**Crystals that contain vanadium and their calculated maximum zone-centre phonon frequency without LO shift and volume per atom**

The following table reports calculated values of the maximum zone-centre phonon frequency without LO shift and volume per atom for 13 crystals that contain vanadium, obtained at the MACE-MPA-0 level in MACE.

| crystal | structure | max. phonon at Γ, no LO shift (cm⁻¹) | volume per atom (Å³) |
|---|---|---|---|
| Na2NbVO6 | Fm-3m | 889.65 | 11.828 |
| VMo3N4 | P-3m1 | 600.93 | 9.726 |
| VCrMo2N4 | P-3m1 | 577.81 | 9.367 |
| TiVCrN3 | P3m1 | 508.48 | 8.826 |
| Li3V2SbO6 | C2/m | 483.40 | 10.663 |
| V4Mn3PbO12 | Im-3 | 443.95 | 10.949 |
| VIrSi2 | Pmc2_1 | 414.32 | 13.189 |
| VFeN2 | P-4m2 | 405.42 | 9.834 |
| TaNbV2Si4 | Pmmm | 354.26 | 14.402 |
| Cs4VBiCl12 | R-3m | 334.13 | 36.087 |
| VNiPt | Pmmm | 240.67 | 13.184 |
| Hf2VNi | P4/mmm | 194.11 | 17.044 |
| V2Ni | antifluorite | 193.45 | 14.601 |

The maximum zone-centre phonon frequency without LO shift spans the range from 193.45 cm⁻¹ for V2Ni to 889.65 cm⁻¹ for Na2NbVO6. In most of these crystals a larger volume per atom is matched by a lower maximum zone-centre phonon frequency without LO shift, although this holds as a tendency rather than a rule. A counterexample is provided by Na2NbVO6, whose volume per atom is larger than that of TiVCrN3 (11.828 Å³ against 8.826 Å³) while its maximum zone-centre phonon frequency without LO shift is higher (889.65 cm⁻¹ against 508.48 cm⁻¹). Likewise, V4Mn3PbO12 has a larger volume per atom than VFeN2, with 10.949 Å³ against 9.834 Å³, but its maximum zone-centre phonon frequency without LO shift of 443.95 cm⁻¹ is nonetheless higher than that of VFeN2, which is 405.42 cm⁻¹. Those 3 crystals in the table that contain nickel show a mean maximum zone-centre phonon frequency without LO shift of 209.41 cm⁻¹, the rest one of 501.24 cm⁻¹.